**Table of band gaps, crystals of space group I-4m2 that contain nitrogen**

Set: 10 crystals of space group I-4m2 that contain nitrogen. Quantities: band gaps. Source: PBE calculations in FLEUR. The input structures had been relaxed with PBEsol first. Mean atomic mass is a property of the formula, not an output of the calculations.

| crystal | band gap (eV) | mean atomic mass (u) |
|---|---|---|
| B3PN2 | 1.266 | 15.2 |
| B3AsN2 | 0.753 | 22.6 |
| GaB2PN2 | 0.877 | 25.1 |
| Al2GaN3 | 3.216 | 27.6 |
| B3SbN2 | 0.000 | 30.4 |
| Sc2InN3 | 1.934 | 41.1 |
| Ga2InN3 | 0.710 | 49.4 |
| Mg2NbBiN4 | 0.000 | 50.8 |
| In3As2N | 0.000 | 84.7 |
| ZrHf2TaN4 | 0.000 | 85.6 |

In most cases, where the mean atomic mass is higher, the band gap is smaller. The trend fails for Sc2InN3 against B3AsN2. Mean atomic mass: 41.1 u and 22.6 u. Band gap: 1.934 eV and 0.753 eV. The band gap of Sc2InN3 is larger despite the higher mean atomic mass. Only one element is swapped, moving down its group. The band gap goes down step by step: B3PN2 1.266 eV, B3AsN2 0.753 eV, B3SbN2 0.000 eV.

PBE usually gives band gaps that are smaller than measured values.